The table lists the calculated formation energy and mean nearest-neighbour distance of 9 crystals of three elements. All values were obtained with r2SCAN in VASP.

| crystal | structure | formation energy (eV/atom) | mean nearest-neighbour distance (Å) |
|---|---|---|---|
| V4GaO8 | F-43m | -2.414 | 1.8893 |
| TiNb3O8 | Immm | -2.948 | 1.9780 |
| MgSnAs2 | I-42d | -0.421 | 2.6175 |
| SrCd2P2 | P-3m1 | -0.739 | 2.7396 |
| Si2Ge5C5 | Pm | 0.461 | 1.8905 |
| Zr3NbO8 | Pmm2 | -3.468 | 2.0542 |
| GaIn4As5 | Cm | -0.395 | 2.5845 |
| WSiN2 | P3m1 | -0.712 | 1.8172 |
| Ga2SnTe | I-42d | -0.187 | 2.6577 |

The mean nearest-neighbour distance does not follow the formation energy in any clear way for these crystals. The mean nearest-neighbour distance ranges from 1.8172 Å for WSiN2 to 2.7396 Å for SrCd2P2.